### Calculated maximum atomic orbital moment and maximum atomic spin moment of crystals of four elements

Given below: maximum atomic orbital moment and maximum atomic spin moment of 15 crystals of four elements. All values were calculated with PBEsol+SOC, using VASP. Before these calculations, the structures had been relaxed with HSE06.

<table>
<tr><th>crystal</th><th>structure</th><th>max. orbital moment of an atom (μB)</th><th>max. spin moment of an atom (μB)</th></tr>
<tr><td>Al4CoAs4Se</td><td>R3m</td><td>0.204</td><td>2.153</td></tr>
<tr><td>InCoAgSe3</td><td>Cm</td><td>0.183</td><td>2.201</td></tr>
<tr><td>RuPb2BiO6</td><td>Fm-3m</td><td>0.052</td><td>1.818</td></tr>
<tr><td>Ba2LuRuO6</td><td>Fm-3m</td><td>0.044</td><td>1.824</td></tr>
<tr><td>HfVSn2O8</td><td>Immm</td><td>0.037</td><td>0.949</td></tr>
<tr><td>Ba2LaRuO6</td><td>R-3</td><td>0.032</td><td>1.927</td></tr>
<tr><td>Ba2LaRuO6</td><td>P-1</td><td>0.030</td><td>1.927</td></tr>
<tr><td>Ba2RuBiO6</td><td>Fm-3m</td><td>0.026</td><td>1.934</td></tr>
<tr><td>SrMnWO6</td><td>P312</td><td>0.023</td><td>2.697</td></tr>
<tr><td>SrMnTeO6</td><td>P312</td><td>0.022</td><td>2.675</td></tr>
<tr><td>SrMnSO6</td><td>P312</td><td>0.019</td><td>2.634</td></tr>
<tr><td>Ba2GaFe3O8</td><td>P3</td><td>0.019</td><td>3.911</td></tr>
<tr><td>La2InFeO6</td><td>R-3</td><td>0.018</td><td>3.954</td></tr>
<tr><td>Ba2Al3FeO8</td><td>P3</td><td>0.015</td><td>3.836</td></tr>
<tr><td>MnCu2SiS4</td><td>Pmn2_1</td><td>0.004</td><td>4.205</td></tr>
</table>

In most cases, the crystal with the larger maximum atomic spin moment has the smaller maximum atomic orbital moment. An exception: the maximum atomic spin moment of Al4CoAs4Se is larger than that of HfVSn2O8 (2.153 μB against 0.949 μB), but its maximum atomic orbital moment is larger (0.204 μB against 0.037 μB).

A further counterexample is InCoAgSe3 compared with Ba2LaRuO6 (R-3). Its maximum atomic spin moment is larger (2.201 μB against 1.927 μB), and its maximum atomic orbital moment is nevertheless larger (0.183 μB against 0.032 μB). Of the crystals, 12 contain oxygen. Their mean maximum atomic orbital moment is 0.028 μB, against 0.130 μB for the others. Al4CoAs4Se has the largest maximum atomic orbital moment in the table, 0.204 μB, and MnCu2SiS4 the smallest, 0.004 μB. Some of these crystals exist only on paper, and calculations of this kind do not show which of them can be made.